Below are volume per atom and density of 14 crystals of space group C2, calculated with PBE using GPAW 26.7.0. The mean atomic mass follows directly from each formula and is not a result of the calculations.

```
crystal,volume per atom (Å³),mean atomic mass (u),density (g/cm³)
Ti2SnO6,19.8,34.49,2.9
Mg10AlBi,22.9,39.92,2.9
Si2GeO6,13.7,24.98,3.0
Mg10GaBi,23.0,43.48,3.1
Zr2HfO6,25.3,50.77,3.3
Al2B3As5,17.4,46.10,4.4
Zr3Si2GeN8,12.4,36.75,4.9
Zr3SiGe2N8,12.8,39.93,5.2
InTlCu2Se2S2,24.2,83.54,5.7
SiGe7Sn2C10,12.9,44.70,5.8
Ti2SiGe3,15.6,56.95,6.0
ScTaAlGaSi2,16.6,63.13,6.3
Sc2Ta2AlGa3Si4,16.6,66.69,6.7
Hf2Nb4B3C2,13.3,71.37,8.9
```

- On the whole, mean atomic mass follows density: where the density is higher, the mean atomic mass tends to be higher.
- The trend does not hold for Zr3Si2GeN8 and Mg10GaBi. Although the density of Zr3Si2GeN8 is higher (4.9 g/cm³ versus 3.1 g/cm³), its mean atomic mass is lower (36.75 u versus 43.48 u).
- The lower density of Mg10GaBi comes entirely from the space its atoms occupy. Its volume per atom is 23.0 Å³, compared with 12.4 Å³ for Zr3Si2GeN8, and this more than offsets its heavier atoms.

PBE tends to overestimate volumes slightly, and the densities it gives are therefore slightly too low.